Values of effective hole mass and mean nearest-neighbour distance were calculated for 6 crystals that contain sodium using PBE+D3 in VASP 6.6.1 and are tabulated here.

| crystal | structure | hole mass (mₑ) | mean nearest-neighbour distance (Å) |
|---|---|---|---|
| Na2Se | antifluorite | 0.763 | 2.9176 |
| Na3P | P6_3/mmc | 0.278 | 2.8473 |
| Na2S | antifluorite | 0.988 | 2.7948 |
| Na3IO | Pm-3m | 1.258 | 2.5354 |
| Na3BrO | Pm-3m | 1.431 | 2.4726 |
| Na3ClO | Pm-3m | 1.705 | 2.4314 |

In general, a larger effective hole mass goes with a smaller mean nearest-neighbour distance in this table. Na2Se is an exception to this: its effective hole mass is larger than that of Na3P (0.763 mₑ against 0.278 mₑ), yet its mean nearest-neighbour distance is larger (2.9176 Å against 2.8473 Å). Across the table, Na2Se is at the top end of the mean nearest-neighbour distance range with 2.9176 Å, and Na3ClO is at the bottom end with 2.4314 Å. Moving down the group in Na3ClO 2.4314 Å, Na3BrO 2.4726 Å, Na3IO 2.5354 Å, the mean nearest-neighbour distance grows steadily.